# Minimum direct gap, effective electron mass, formation energy and volume per atom in crystals of space group R3m that contain phosphorus

Here we look at 6 crystals of space group R3m that contain phosphorus. The table shows their minimum direct gap, effective electron mass, formation energy and volume per atom. We calculated these values with r2SCAN+D3(BJ), using VASP 6.6.1.

```
crystal      minimum direct gap (eV)  electron mass (mₑ)  formation energy (eV/atom)  volume per atom (Å³)
Al4In3As3P4                    1.553                0.35                       -0.50                 23.34
Al4AsP3                        2.601                0.32                       -0.69                 20.79
Mg2PBr                         0.837                0.24                       -0.94                 26.57
Al2AsP                         2.603                0.32                       -0.66                 21.36
Mg2PCl                         0.632                0.25                       -1.01                 24.41
Mg2PI                          1.618                0.22                       -0.81                 29.41
```

The volume per atom is largest for Mg2PI. Its value is 29.41 Å³. The volume per atom is smallest for Al4AsP3. Its value is 20.79 Å³. The effective electron mass and the volume per atom tend to move in opposite directions. Where the effective electron mass is larger, the volume per atom is usually smaller. A few crystals may not follow this. Take Al4In3As3P4 and Al4AsP3 as a counterexample. Their effective electron mass values are 0.35 mₑ and 0.32 mₑ. Their volume per atom values are 23.34 Å³ and 20.79 Å³. So Al4In3As3P4 has the larger effective electron mass, but its volume per atom is larger. The table contains 3 crystals that contain magnesium. For these, the mean volume per atom comes to 26.80 Å³. For all others it comes to 21.83 Å³.